## Crystals that contain gold: mean nearest-neighbour distance, transverse speed of sound and minimum optical phonon frequency

Below are mean nearest-neighbour distance, transverse speed of sound and minimum optical phonon frequency of 20 crystals that contain gold. All values come from EAM calculations in LAMMPS 22 Jul 2025.

| crystal | structure | mean nearest-neighbour distance (Å) | transverse speed of sound (km/s) | min. optical phonon at Γ (cm⁻¹) |
|---|---|---|---|---|
| AgAu4 | R-3m | 2.87 | 1.30 | 29 |
| Ag3Au2 | R-3m | 2.86 | 1.53 | 32 |
| CuAu7 | Fm-3m | 2.85 | 1.33 | 44 |
| Ag2Au7 | P-31m | 2.86 | 1.33 | 46 |
| AgAu3Pd4 | C2/m | 2.79 | 1.59 | 51 |
| AgAuPt2 | P2/m | 2.78 | 1.59 | 58 |
| AgAuPt2 | Pmm2 | 2.75 | 1.62 | 58 |
| AuPt7 | Fm-3m | 2.79 | 1.57 | 61 |
| Ag2AuPd | Pmm2 | 2.81 | 1.70 | 64 |
| CoAgAu2 | Pmm2 | 2.75 | 1.58 | 66 |
| AgAuPd2 | Pmm2 | 2.79 | 1.70 | 67 |
| AgAu3Pd2 | C2/m | 2.82 | 1.52 | 67 |
| Ag6AuPd | P4/mmm | 2.85 | 1.73 | 74 |
| Ni3Au | Imm2 | 2.56 | 1.92 | 81 |
| Fe2CoAu | Pmmm | 2.54 | 1.86 | 84 |
| Ni3Au | Pmmm | 2.53 | 1.84 | 90 |
| FeCo2Ni4Au | Pmm2 | 2.51 | 2.29 | 106 |
| FeCoAuPd | Pmmm | 2.66 | 2.02 | 108 |
| Ni2Au | Immm | 2.59 | 1.59 | 117 |
| Co3Au | Cu3Au type | 2.61 | 2.08 | 137 |

The transverse speed of sound and the minimum optical phonon frequency largely follow each other: a higher transverse speed of sound usually comes with a higher minimum optical phonon frequency. AgAu3Pd4 departs from this. Its transverse speed of sound is higher than that of AgAu3Pd2 (1.59 km/s against 1.52 km/s), yet its minimum optical phonon frequency is lower (51 cm⁻¹ against 67 cm⁻¹).